Table of maximum atomic spin moment and density of states near the Fermi level, calculated with PBE in CP2K 2026.2, covering 10 crystals that contain strontium. Structures were relaxed beforehand with PBEsol. Mean atomic masses were taken from the formulae and are not outputs of the runs.

```json
[
  {"crystal": "SrMn2O3", "structure": "Cmmm", "max. spin moment of an atom (μB)": 3.4, "mean atomic mass (u)": 40.9, "DOS within 0.2 eV of the Fermi level (states/eV per atom)": 0.4},
  {"crystal": "SrRuO3", "structure": "P4/mbm", "max. spin moment of an atom (μB)": 0.0, "mean atomic mass (u)": 47.3, "DOS within 0.2 eV of the Fermi level (states/eV per atom)": 1.1},
  {"crystal": "Sr2TiVO6", "structure": "P4/mmm", "max. spin moment of an atom (μB)": 0.8, "mean atomic mass (u)": 37.0, "DOS within 0.2 eV of the Fermi level (states/eV per atom)": 0.2},
  {"crystal": "SrFePt", "structure": "Imma", "max. spin moment of an atom (μB)": 2.8, "mean atomic mass (u)": 112.8, "DOS within 0.2 eV of the Fermi level (states/eV per atom)": 0.7},
  {"crystal": "BaSrRu2O6", "structure": "Fm-3m", "max. spin moment of an atom (μB)": 1.1, "mean atomic mass (u)": 52.3, "DOS within 0.2 eV of the Fermi level (states/eV per atom)": 0.5},
  {"crystal": "Sr2NbRuO6", "structure": "P4/mmm", "max. spin moment of an atom (μB)": 0.0, "mean atomic mass (u)": 46.5, "DOS within 0.2 eV of the Fermi level (states/eV per atom)": 0.5},
  {"crystal": "Sr2ZrRuO6", "structure": "Amm2", "max. spin moment of an atom (μB)": 0.0, "mean atomic mass (u)": 46.4, "DOS within 0.2 eV of the Fermi level (states/eV per atom)": 0.5},
  {"crystal": "SrRuO3", "structure": "I4/mcm", "max. spin moment of an atom (μB)": 0.0, "mean atomic mass (u)": 47.3, "DOS within 0.2 eV of the Fermi level (states/eV per atom)": 1.1},
  {"crystal": "SrHfFe2O6", "structure": "R32", "max. spin moment of an atom (μB)": 2.8, "mean atomic mass (u)": 47.4, "DOS within 0.2 eV of the Fermi level (states/eV per atom)": 0.5},
  {"crystal": "SrFe2SnO6", "structure": "Fm-3m", "max. spin moment of an atom (μB)": 2.9, "mean atomic mass (u)": 41.4, "DOS within 0.2 eV of the Fermi level (states/eV per atom)": 0.3}
]
```

There is a general tendency here for a higher mean atomic mass to go with a higher density of states near the Fermi level. Against the trend, BaSrRu2O6 has a density of states near the Fermi level of 0.5 states/eV per atom, lower than the 1.1 states/eV per atom of SrRuO3 (P4/mbm), even though its mean atomic mass of 52.3 u is higher than the 47.3 u of SrRuO3 (P4/mbm). Mean density of states near the Fermi level: 0.7 states/eV per atom for the 5 crystals that contain ruthenium, 0.4 states/eV per atom for the rest.

Whether every crystal here can be made is not something these calculations show. Some are purely on paper.